**Table of densities of states near the Fermi level for crystals that contain chromium**

Here are calculated densities of states near the Fermi level for 20 crystals that contain chromium. The calculations were done with LDA in SIESTA 5.4.2. Structure relaxation was done earlier with PBE, and I kept those structures here. The mean atomic mass column comes from the chemical formula alone.

| crystal | mean atomic mass (u) | DOS within 0.2 eV of the Fermi level (states/eV per atom) |
|---|---|---|
| CrGeTe2 (Pnnm) | 94.96 | 0.264 |
| MnCrTe2 (P4/mmm) | 90.53 | 0.545 |
| CrSb (NiAs type) | 86.88 | 0.581 |
| Cr2W3N5 (P-6m2) | 72.55 | 0.675 |
| TaCrAlC (P6_3mc) | 67.98 | 0.574 |
| HfCrAlC (P6_3mc) | 67.37 | 0.683 |
| TaCrN2 (P3m1) | 65.24 | 0.520 |
| ZrHfCrN3 (P3m1) | 60.62 | 0.344 |
| NbCr2MoN2 (P4mm) | 53.48 | 0.433 |
| HfTiCrN3 (P3m1) | 53.40 | 0.418 |
| Nb2CrN3 (Immm) | 46.64 | 0.576 |
| NbCrAlC (P6_3mc) | 45.97 | 0.565 |
| CrP (Pnma) | 41.48 | 0.874 |
| NbCr2Si6 (C222) | 40.60 | 0.445 |
| CrSi (P6_3/mmc) | 40.04 | 0.692 |
| V2CrN3 (Immm) | 32.65 | 0.793 |
| Ti2CrN3 (Immm) | 31.63 | 0.378 |
| Ti4CrN5 (R-3m) | 31.35 | 0.460 |
| VCrO3 (R3c) | 30.19 | 0.508 |
| Ca2TiCrO6 (P4/mmm) | 27.60 | 0.309 |

Of all entries, CrP has the highest density of states near the Fermi level, at 0.874 states/eV per atom, and CrGeTe2 has the lowest, at 0.264 states/eV per atom. Mean atomic mass does not follow density of states near the Fermi level in any obvious way in these data. Of the entries, 4 contain titanium. Their mean density of states near the Fermi level is 0.391 states/eV per atom, while the other crystals come to 0.567 states/eV per atom.